Below are minimum direct gap and effective electron mass of 13 crystals that contain oxygen. None of the values is measured. They were computed in VASP with PBEsol. The mean atomic mass is not a calculated result. It follows from the formula.

\begin{tabular}{lrrrr}
\hline
crystal & structure & mean atomic mass (u) & minimum direct gap (eV) & electron mass (mₑ) \\
\hline
MgZn5O6 & P3m1 & 37.3 & 0.9 & 0.2 \\
Mg3Pb5O8 & Imm2 & 77.3 & 2.2 & 0.6 \\
CO2 & P6\_222 & 14.7 & 6.3 & 1.2 \\
MgScGa3CdO8 & R3m & 37.1 & 2.4 & 0.3 \\
MgZn7O8 & Amm2 & 38.1 & 0.9 & 0.2 \\
ZrSi4GeO12 & C2 & 26.0 & 4.8 & 0.6 \\
SrHfGa2O6 & Imm2 & 50.2 & 3.1 & 0.5 \\
TiSiO4 & P-3m1 & 23.3 & 3.3 & 1.2 \\
ZnSiH2O4 & Pm & 19.9 & 3.5 & 0.4 \\
WO3 & Pbcn & 58.0 & 1.4 & 0.4 \\
As2O5 & Fdd2 & 32.8 & 2.2 & 0.5 \\
Ca2Mg2OF6 & Pmmn & 23.5 & 4.6 & 0.5 \\
ZrSi2GeO8 & C2 & 29.0 & 4.6 & 0.7 \\
\hline
\end{tabular}

Sorting by minimum direct gap roughly reverses the order by mean atomic mass. The crystals with a larger minimum direct gap mostly show a lower mean atomic mass. Mg3Pb5O8 and MgZn5O6 form an exception. Mg3Pb5O8 has a larger minimum direct gap (2.2 eV against 0.9 eV). Its mean atomic mass is higher all the same (77.3 u against 37.3 u). Of the crystals listed, 3 contain zinc. On average, their minimum direct gap is 1.8 eV. For the others it is 3.5 eV.